### Minimum direct gap and volume per atom for crystals with the fluorite structure

Listed are 9 crystals with the fluorite structure with their minimum direct gap and volume per atom, all computed at the LDA level in SIESTA.

```
crystal  minimum direct gap (eV)  volume per atom (Å³)
SrI2                         2.9                 39.60
SrBr2                        4.4                 31.21
BaCl2                        5.8                 30.51
SnF2                         3.1                 15.45
GeF2                         4.0                 13.12
CaF2                         7.6                 12.66
ZrO2                         3.7                 10.70
HfO2                         3.7                 10.35
TiO2                         1.8                  8.90
```

- The volume per atom ranges from 8.90 Å³ for TiO2 to 39.60 Å³ for SrI2.
- The volume per atom shows no clear dependence on the minimum direct gap in these data.
- Averaged over the 3 crystals that contain oxygen, the volume per atom is 9.98 Å³. Over the others it is 23.76 Å³.
- Down the group, the volume per atom changes without a steady direction: TiO2 8.90 Å³, ZrO2 10.70 Å³, HfO2 10.35 Å³.